Values of formation energies for crystals that contain titanium

The following 18 crystals that contain titanium are shown with formation energies. The calculations used PBEsol and were run in VASP. Unlike the other values, the mean atomic mass follows directly from the formula.

| crystal | formation energy (eV/atom) | mean atomic mass (u) |
|---|---|---|
| TiOsSb (P31m) | -0.210 | 120 |
| TiCo3Rh3Mo (P-4m2) | -0.288 | 79 |
| TiCoPtRu (Pmmm) | -0.506 | 101 |
| HfTiGe2 (Cmmm) | -0.530 | 93 |
| TiNbSi4 (Pmma) | -0.588 | 42 |
| LaTiGe (P4/nmm) | -0.648 | 86 |
| Ti2Ta3V2C7 (R-3m) | -0.699 | 59 |
| SrTiNiAs2 (I-4m2) | -0.906 | 69 |
| TiNbS4 (P2_1/c) | -1.105 | 45 |
| MgTi4ZnS8 (F-43m) | -1.322 | 38 |
| TiIr3O8 (Cmmm) | -1.420 | 63 |
| TiNbN2 (P321) | -1.484 | 42 |
| Hf2TiNb4N7 (Imm2) | -1.548 | 62 |
| TiWO4 (Imm2) | -2.361 | 49 |
| Sr4TiNb2PbO12 (P4/mmm) | -2.734 | 49 |
| TiNb3O8 (C222) | -2.745 | 38 |
| Ti3WO8 (Cmmm) | -2.837 | 38 |
| Zr3TiO8 (P2/m) | -3.380 | 37 |

Crystals with a higher formation energy mostly have a higher mean atomic mass too. Compare TiNbSi4 and TiIr3O8. The formation energy is higher for TiNbSi4 (-0.588 eV/atom) than for TiIr3O8 (-1.420 eV/atom). The mean atomic mass is lower for TiNbSi4 (42 u) than for TiIr3O8 (63 u).